Computed surface energy, work function and density of states near the Fermi level of selected films with (100) faces

Calculations with PBEsol in the unnamed plane-wave code provide the surface energy, work function and density of states near the Fermi level of the 18 films with (100) faces compiled below.

```
crystal	crystal structure	film	surface energy (J/m²)	work function (eV)	DOS within 0.2 eV of the Fermi level (states/eV per atom)
PdPt4(100)	C2/m	8.0 Å	2.18	5.62	1.7
PtRu3(100)	Imm2	8.1 Å	3.35	4.85	1.5
YScSb(100)	P4/nmm	6.4 Å	1.31	3.48	1.4
CoRh(100)	C2/m	8.3 Å	2.38	5.19	1.4
Zr2N(100)	rutile	8.1 Å	2.58	3.34	1.0
BaSi(100)	Cmcm	4.9 Å	0.74	2.28	1.0
ThCo2As2(100)	P4/nmm	6.2 Å	1.55	3.98	0.9
TiIrSi2(100)	Pmn2_1	3.9 Å	1.72	4.75	0.9
YCu2(100)	Imma	6.4 Å	1.51	3.74	0.8
Ta2CN(100)	Imm2	4.5 Å	3.25	4.22	0.7
Cu5Ir(100)	C2/m	18.8 Å	1.78	5.10	0.6
Al4CuRu(100)	I422	11.9 Å	1.85	4.17	0.5
Ta2VC3(100)	Immm	9.2 Å	3.52	4.22	0.5
ThSbTe(100)	P4/nmm	6.6 Å	0.92	3.63	0.5
HfTiSi3Ge(100)	C2	8.6 Å	1.82	4.11	0.5
NiPtSi(100)	I-4m2	9.7 Å	1.72	5.13	0.4
VO2(100)	P4_2/mnm	9.1 Å	0.70	5.69	0.4
Al4CuIr(100)	I422	9.0 Å	1.72	4.25	0.4
```

The work function ranges from 2.28 eV for BaSi(100) to 5.69 eV for VO2(100). In this set, work function and surface energy do not appear to be related in any clear way.